Results for crystals that contain zinc: shear modulus, Poisson's ratio and bulk modulus

The table below lists the shear modulus, Poisson's ratio and bulk modulus of 7 crystals that contain zinc, calculated with PBEsol+U in VASP.

```
crystal,structure,shear modulus (GPa),Poisson's ratio,bulk modulus (GPa)
Sr2ZnTeO6,Fm-3m,75,0.27,140.26
BaSrZnTeO6,F-43m,67,0.29,135.29
Ba2ZnTeO6,Fm-3m,59,0.31,130.96
ZnSiSbAs,I2_12_12_1,36,0.26,63.87
MgZnSi2Sb2As2,C2,28,0.29,57.68
Zn2TeSe,P3m1,26,0.30,56.07
HgZnTe2,P-4m2,18,0.33,46.03
```

At 75 GPa, the shear modulus of Sr2ZnTeO6 is the highest in the set. At the other end, HgZnTe2 has a shear modulus of 18 GPa. The shear modulus and the bulk modulus place the crystals in exactly the same order. The 3 crystals that contain oxygen have a mean shear modulus of 67 GPa, compared with 27 GPa for the rest.